**Results for films with (11-20) faces that contain platinum: mean nearest-neighbour distance and surface energy**

Runs in LAMMPS 22 Jul 2025 with MEAM gave the mean nearest-neighbour distance and surface energy of the 6 films with (11-20) faces that contain platinum listed in the table.

\begin{tabular}{lrrrr}
\hline
crystal & crystal structure & film & mean nearest-neighbour distance (Å) & surface energy (J/m²) \\
\hline
Cu2Pt(11-20) & P-3m1 & 5.4 Å & 2.478 & 1.732 \\
NiPt(11-20) & R-3m & 4.0 Å & 2.492 & 1.983 \\
CuPt(11-20) & R-3m & 5.5 Å & 2.517 & 1.955 \\
CoPt(11-20) & R-3m & 4.1 Å & 2.523 & 2.202 \\
FePt(11-20) & R-3m & 4.0 Å & 2.533 & 2.557 \\
Pt(11-20) & hcp & 8.3 Å & 2.620 & 2.077 \\
\hline
\end{tabular}

A larger mean nearest-neighbour distance tended to go with a higher surface energy in this table. CuPt(11-20) and NiPt(11-20) were one exception. Although CuPt(11-20) had the larger mean nearest-neighbour distance (2.517 Å, against 2.492 Å for NiPt(11-20)), its surface energy of 1.955 J/m² was lower than the 1.983 J/m² of NiPt(11-20). At the top of the range for mean nearest-neighbour distance stood Pt(11-20) with 2.620 Å, and at the bottom stood Cu2Pt(11-20) with 2.478 Å.